**Computed ionisation energy and surface energy for films with (110) faces that contain nitrogen**

The table lists the ionisation energy and surface energy of 12 films with (110) faces that contain nitrogen, calculated with PBEsol in Quantum ESPRESSO.

\begin{tabular}{lrrrr}
\hline
crystal & crystal structure & film & ionisation energy (eV) & surface energy (J/m²) \\
\hline
ZrNF(110) & half-Heusler & 3.6 Å & 5.683 & 0.7 \\
InAlN2(110) & P4/mmm & 8.8 Å & 3.852 & 0.7 \\
Sc2GaInN4(110) & P4/mmm & 11.2 Å & 4.065 & 1.0 \\
Sc3In2N5(110) & I4/mmm & 6.8 Å & 4.126 & 1.1 \\
Sc3InN4(110) & P4/mmm & 11.3 Å & 3.979 & 1.2 \\
GaAlN2(110) & P4/mmm & 14.5 Å & 4.403 & 1.2 \\
TaNO(110) & P2\_1/c & 3.5 Å & 5.743 & 1.5 \\
NaSi2N3(110) & Cmc2\_1 & 14.3 Å & 4.482 & 1.5 \\
Ga2InN3(110) & Cmc2\_1 & 9.9 Å & 5.523 & 1.7 \\
Sc4GaN5(110) & C2/m & 8.9 Å & 3.533 & 2.7 \\
NbN(110) & I4\_1md & 6.1 Å & 3.002 & 3.1 \\
BN(110) & zinc blende & 3.8 Å & 6.273 & 3.5 \\
\hline
\end{tabular}

The table shows no clear relation between surface energy and ionisation energy. A mean surface energy of 1.1 J/m² holds for the 5 crystals that contain indium, compared with 2.0 J/m² for the remaining ones.